Table of bulk modulus, Young's modulus, minimum optical phonon frequency and mean nearest-neighbour distance for crystals that contain hafnium

Listed here are 10 crystals that contain hafnium with their bulk modulus, Young's modulus, minimum optical phonon frequency and mean nearest-neighbour distance. These are calculated values, obtained with SevenNet-l3i5 in SevenNet 0.13.0, not measurements.

```
crystal             bulk modulus (GPa)  Young's modulus (GPa)  min. optical phonon at Γ (cm⁻¹)  mean nearest-neighbour distance (Å)
HfTi2TaO8 (Pmmm)                   209                    226                             -176                               2.0128
Zr4HfN5 (R-3m)                     245                    316                               82                               2.2797
HfNbVSi6 (P2)                      170                    178                               94                               2.5433
BaSrHfTiO6 (F-43m)                 162                    236                              -36                               2.1807
Zr2HfTaMo2 (Imm2)                  167                    103                               81                               2.8596
Zr2Hf3N5 (Immm)                    256                    314                               86                               2.2649
Zr2HfSiO8 (P2/m)                   218                    233                             -225                               1.9734
HfNbC2 (P-6m2)                     290                    359                              170                               2.2800
ZrHfTi2N4 (Pmmm)                   258                    346                              125                               2.1936
Hf3Ge3N8 (R-3m)                    184                    261                              -33                               1.9934
```

Of the crystals listed, HfNbC2 has the highest bulk modulus, at 290 GPa, and BaSrHfTiO6 has the lowest bulk modulus, at 162 GPa. The Young's modulus and the bulk modulus tend to go together here. Where the Young's modulus is higher, the bulk modulus is mostly higher as well. One exception is BaSrHfTiO6. Its Young's modulus is higher than that of HfTi2TaO8 (236 GPa against 226 GPa), yet its bulk modulus is lower (162 GPa against 209 GPa). Another case that does not follow the tendency involves Hf3Ge3N8 and Zr2HfSiO8. With 261 GPa, the Young's modulus of Hf3Ge3N8 is higher than the 233 GPa of Zr2HfSiO8, while the bulk modulus of Hf3Ge3N8 is lower, 184 GPa against 218 GPa. BaSrHfTiO6 and Zr2HfSiO8 have nearly the same Young's modulus (236 GPa and 233 GPa), but clearly different bulk moduli: 162 GPa and 218 GPa. When checking the phonon frequencies below, look first for negative entries. Each of them marks an imaginary frequency, which means the structure is not stable in the form listed.